### Calculated volume per atom and Young's modulus of crystals that contain zinc

We begin with a table of 17 crystals that contain zinc, giving the volume per atom and Young's modulus of each as calculated with MACE-MPA-0+D3(BJ) in the program MACE.

| crystal | structure | volume per atom (Å³) | Young's modulus (GPa) |
|---|---|---|---|
| ZnCdHg2Te4 | Pmm2 | 33.434 | 37.08 |
| ZnTe | wurtzite | 28.698 | 52.14 |
| Zn2Cd2TeSe3 | R3m | 27.152 | 39.14 |
| Zn3CdSe4 | P-43m | 24.234 | 56.57 |
| MgZnCd2S4 | P3m1 | 23.068 | 44.35 |
| Zn3BeCd4S8 | Pm | 21.385 | 59.64 |
| ZnBe3Te2SeS | Cm | 20.073 | 92.59 |
| Mg2ZnCdSe2S2 | C2/m | 18.951 | 102.98 |
| ZnIn6SiN8 | Pm | 14.626 | 125.93 |
| ZnAg2SiSO3 | Pc | 14.485 | 48.05 |
| Sc4ZnCdO8 | F-43m | 12.508 | 157.30 |
| ZnSnO3 | R3m | 12.080 | 103.59 |
| Zn2AlGaIn2O8 | C2/m | 11.543 | 184.83 |
| La2ZnSiO6 | P4/mmm | 11.290 | 239.67 |
| ZnSiN2 | R3m | 10.590 | 229.59 |
| Zn4SiGeSn2O12 | R3 | 10.313 | 241.69 |
| ZnAlGaO4 | Imma | 10.098 | 221.89 |

Crystals with a larger volume per atom tend, on the whole, to have a lower Young's modulus. This does not hold for every pair. Although the volume per atom of Zn3BeCd4S8 (21.385 Å³) is larger than that of ZnAg2SiSO3 (14.485 Å³), the Young's modulus of Zn3BeCd4S8 is higher: 59.64 GPa against 48.05 GPa. Likewise, ZnTe has a larger volume per atom than MgZnCd2S4 (28.698 Å³ and 23.068 Å³ respectively), while its Young's modulus is higher (52.14 GPa and 44.35 GPa). At one end of the range of Young's moduli stands Zn4SiGeSn2O12, with 241.69 GPa. At the other end is ZnCdHg2Te4, with 37.08 GPa.

Calculations of this kind do not show whether all of these crystals can be made, and some of them exist only on paper.